## Films with (010) faces: ionisation energy and electron affinity

Listed below are the ionisation energy and electron affinity of 12 films with (010) faces. All values were obtained from calculations with PW91 in SIESTA 5.4.2. The crystal structures had been relaxed with PBE before these calculations.

\begin{tabular}{lrrrr}
\hline
crystal & crystal structure & film & ionisation energy (eV) & electron affinity (eV) \\
\hline
Ba6SiGeI4(010) & Fdd2 & 3.6 Å & 1.91 & 1.003 \\
Ti2N2O(010) & Cmc2\_1 & 6.1 Å & 4.50 & 2.404 \\
YScInN3(010) & Imm2 & 9.5 Å & 3.74 & 2.493 \\
Si4GeSn(010) & Imm2 & 6.1 Å, H-capped & 4.65 & 3.520 \\
Ta2O5(010) & Pmmn & 6.6 Å & 5.38 & 3.617 \\
Al3Ga2Sb3As2(010) & Cm & 8.5 Å & 4.81 & 3.849 \\
AlGa2As3(010) & Imm2 & 12.2 Å & 5.03 & 3.984 \\
Sc2Se3(010) & Pnma & 3.8 Å & 6.20 & 4.058 \\
BaAu2PbO4(010) & C2/m & 7.6 Å & 4.58 & 4.375 \\
HfVO4(010) & Pc & 14.8 Å & 4.65 & 4.505 \\
CoP2(010) & P2\_1/c & 11.1 Å & 5.17 & 5.042 \\
GeSnO4(010) & Cmmm & 6.6 Å & 7.59 & 6.423 \\
\hline
\end{tabular}

Crystals with a larger electron affinity mostly have a higher ionisation energy as well. This does not hold for HfVO4(010) and Ta2O5(010). The electron affinity of HfVO4(010) is larger (4.505 eV against 3.617 eV), but its ionisation energy is lower (4.65 eV against 5.38 eV).

BaAu2PbO4(010) and Al3Ga2Sb3As2(010) constitute a further counterexample. The larger electron affinity is obtained for BaAu2PbO4(010), at 4.375 eV compared with 3.849 eV for Al3Ga2Sb3As2(010). Nevertheless, the ionisation energy of BaAu2PbO4(010) (4.58 eV) is lower than the 4.81 eV calculated for Al3Ga2Sb3As2(010). Of the crystals listed, GeSnO4(010) has the highest ionisation energy, at 7.59 eV, and Ba6SiGeI4(010) the lowest, at 1.91 eV.